Density of states near the Fermi level and work function in films with (11-20) faces that contain nitrogen

This table gives calculated density of states near the Fermi level and work function of 19 films with (11-20) faces that contain nitrogen. The calculations were done with r2SCAN in VASP. All structures were taken from an earlier relaxation with PBEsol.

```
crystal,crystal structure,film,DOS within 0.2 eV of the Fermi level (states/eV per atom),work function (eV)
Ta3W2N5(11-20),–,"7 Å, W at the surface",0.503,4.901
Sr2N(11-20),R-3m,9.5 Å,0.355,2.178
WMoN(11-20),R3m,5.7 Å,0.645,4.093
B3PN2(11-20),P3m1,4.1 Å,0.125,5.260
HfTaN2(11-20),P-6m2,7.5 Å,0.462,4.247
TiMoN(11-20),P3m1,4.5 Å,0.520,3.267
ZrTi2CN2(11-20),P3m1,7.7 Å,0.370,3.006
Hf4CN3(11-20),R-3m,8.0 Å,0.465,3.328
Ba2N(11-20),R-3m,7.9 Å,0.396,1.852
NbN(11-20),WC type,8.8 Å,0.512,4.150
W2MoN3(11-20),P-6m2,7.1 Å,0.490,4.518
InBSbN(11-20),P3m1,5.4 Å,0.171,4.628
Ca2N(11-20),R-3m,5.3 Å,0.569,2.361
AlWN2(11-20),P3m1,8.9 Å,0.252,3.634
TiNb3CN3(11-20),R3m,4.6 Å,0.576,3.755
Hf2CN(11-20),R-3m,8.0 Å,0.253,3.146
TaN(11-20),WC type,7.3 Å,0.490,4.565
TaMoN2(11-20),P3m1,4.6 Å,0.370,3.405
Nb2CN(11-20),P3m1,8.1 Å,0.490,3.803
```

WMoN(11-20) has the highest density of states near the Fermi level in the table (0.645 states/eV per atom), and B3PN2(11-20) has the lowest density of states near the Fermi level (0.125 states/eV per atom). Knowing the density of states near the Fermi level of a crystal in this table says little about its work function. The density of states near the Fermi level hardly separates Ca2N(11-20) (0.569 states/eV per atom) from TiNb3CN3(11-20) (0.576 states/eV per atom), while the work function does, with 2.361 eV against 3.755 eV.